Here we have 6 point defects in crystals that contain tungsten, and for each one the table lists the maximum gap near the Fermi level, change in volume per atom and distance to the site's neighbours, all calculated with r2SCAN in the unnamed code.

| crystal | crystal structure | defect | max. gap near the Fermi level (eV) | change in volume (%) | mean distance to neighbours (Å) |
|---|---|---|---|---|---|
| ZnWO4 | P2/c | N-doped, cell of 24 atoms | 1.82 | 0.927 | 1.89 |
| WO3 | P6/mmm | 11.1% Ti | 1.02 | 0.523 | 1.93 |
| WMoO6 | P4/mmm | Nb-doped, cell of 32 atoms | 0.49 | 1.304 | 1.96 |
| SrWO4 | I4_1/a | P-doped, cell of 24 atoms | 1.59 | 6.570 | 2.25 |
| CaWO4 | I4_1/a | 25% Ba | 4.73 | 7.286 | 2.65 |
| BaWO4 | I4_1/a | Rb-doped, cell of 24 atoms | 5.13 | 1.585 | 2.86 |

On the whole, distance to the site's neighbours and change in volume per atom go up together, in the sense that crystals whose distance to the site's neighbours is larger mostly have a larger change in volume per atom. Not every pair fits. With 1.93 Å, WO3 with 11.1% Ti has a larger distance to the site's neighbours than N-doped ZnWO4 (1.89 Å), and still its change in volume per atom of 0.523 % is smaller than that of N-doped ZnWO4, 0.927 %. Of all the crystals here, CaWO4 with 25% Ba gives the largest change in volume per atom, 7.286 %, and WO3 with 11.1% Ti the smallest change in volume per atom, 0.523 %.